Crystals of space group R-3: calculated mean nearest-neighbour distance and band gap

Consider the 7 crystals of space group R-3 in the table below, whose mean nearest-neighbour distance and band gap have been obtained from RPBE calculations run in VASP 6.6.1. Only the mean atomic mass does not stem from the calculations, since the formula already determines it.

| crystal | mean nearest-neighbour distance (Å) | band gap (eV) | mean atomic mass (u) |
|---|---|---|---|
| Si3C | 1.865 | 0.000 | 24.1 |
| Si3Ge | 2.389 | 0.000 | 39.2 |
| C | 1.501 | 3.378 | 12.0 |
| MgGeO3 | 1.946 | 3.395 | 29.0 |
| AlGaO3 | 1.913 | 3.575 | 28.9 |
| YAlO3 | 1.998 | 4.871 | 32.8 |
| Al2O3 | 1.877 | 5.554 | 20.4 |

Of all the crystals in the table, Si3Ge has the largest mean nearest-neighbour distance, 2.389 Å, and C the smallest, 1.501 Å. The mean atomic mass and the mean nearest-neighbour distance tend to rise together: where the mean atomic mass is higher, the mean nearest-neighbour distance is usually larger too. A case that runs against it is Si3C, whose mean atomic mass of 24.1 u exceeds the 20.4 u of Al2O3, while its mean nearest-neighbour distance of 1.865 Å is smaller than the value for Al2O3, 1.877 Å.